The following table reports calculated density and lattice parameter a for 8 crystals of space group P3m1 that contain carbon, obtained with r2SCAN in VASP 6.6.1. The mean atomic mass is determined by the composition and is therefore not an outcome of the calculations.

\begin{tabular}{lrrr}
\hline
crystal & mean atomic mass (u) & density (g/cm³) & a (Å) \\
\hline
Ge11C & 67.58 & 5.3 & 3.9081 \\
Ge2Sn5C3 & 77.48 & 6.2 & 3.8368 \\
Si4GeSn2C5 & 40.20 & 4.9 & 3.3559 \\
ZrTa2MoC2 & 95.52 & 11.2 & 3.1363 \\
ZrTi2CN2 & 37.83 & 5.9 & 3.1161 \\
Si3GeC4 & 25.62 & 4.0 & 3.1149 \\
ZrV5CN5 & 35.66 & 6.5 & 2.8482 \\
GeSnC4 & 39.90 & 6.0 & 2.7235 \\
\hline
\end{tabular}

The mean atomic mass and the lattice parameter a are positively correlated: where the mean atomic mass is higher, the lattice parameter a is usually larger too. Comparing ZrTa2MoC2 and Ge11C shows a deviation from this behaviour, since ZrTa2MoC2 combines a higher mean atomic mass (95.52 u against 67.58 u) with a lattice parameter a that is smaller (3.1363 Å against 3.9081 Å). The largest lattice parameter a in the table belongs to Ge11C (3.9081 Å) and the smallest lattice parameter a to GeSnC4 (2.7235 Å).